Computed entropy at 298 K, density, elastic constant C44 and transverse speed of sound for crystals of space group I4/mmm that contain silicon

Here I report calculated entropy at 298 K, density, elastic constant C44 and transverse speed of sound for 14 crystals of space group I4/mmm that contain silicon. All values come from PET-OMAD-S calculations carried out in UPET 0.3.1.

```
crystal	entropy at 298 K (J/(K·mol of atoms))	density (g/cm³)	C44 (GPa)	transverse speed of sound (km/s)
LaIr2Si2	30	11.2	111	3.04
WSi2	22	9.9	168	4.12
HfCo2Si2	24	9.0	111	3.39
LaRh2Si2	29	7.8	93	3.11
YPd2Si2	31	7.1	72	2.71
YRu2Si2	27	7.1	69	3.19
LaCo2Si2	26	6.7	108	3.50
LaNi2Si2	30	6.6	82	2.98
CaRh2Si2	26	6.2	71	3.42
CaPd2Si2	30	6.0	55	2.64
YNi2Si2	27	6.0	84	3.37
SrCd2Si2	38	5.6	32	2.19
ScNi2Si2	25	5.4	75	3.24
SrCu2Si2	31	5.3	68	3.33
```

In general, the density is higher where the elastic constant C44 is higher, although the trend is not strict. An exception: YNi2Si2 has a higher elastic constant C44 than YRu2Si2 (84 GPa against 69 GPa), yet its density of 6.0 g/cm³ is lower than the 7.1 g/cm³ of YRu2Si2. The density ranges from 5.3 g/cm³ for SrCu2Si2 to 11.2 g/cm³ for LaIr2Si2.